Minimum direct gap and effective hole mass in a set of sheets that contain sulfur

We used SIESTA with optB88-vdW to calculate the minimum direct gap and effective hole mass of 6 sheets that contain sulfur. The table shows what came out. We did not relax the structures in this step. They had already been relaxed with r2SCAN+D3(BJ).

```
crystal	form	minimum direct gap (eV)	hole mass (mₑ)
GaInS2	single layer	2.120	3.590
Sn2Se3S	single layer	1.038	0.409
WMoSe3S	2 layers	1.480	1.310
Pt2Sn2SeS7	single layer	1.879	0.593
Mo2SeS3	single layer	1.644	2.894
HfSeS	single layer	0.967	0.210
```

The effective hole mass ranges from 0.210 mₑ for HfSeS up to 3.590 mₑ for GaInS2. Crystals with a larger effective hole mass mostly also have a larger minimum direct gap. One case that goes against this is WMoSe3S compared with Pt2Sn2SeS7. With an effective hole mass of 1.310 mₑ against 0.593 mₑ, WMoSe3S has the larger effective hole mass, but its minimum direct gap of 1.480 eV is smaller than the 1.879 eV of Pt2Sn2SeS7.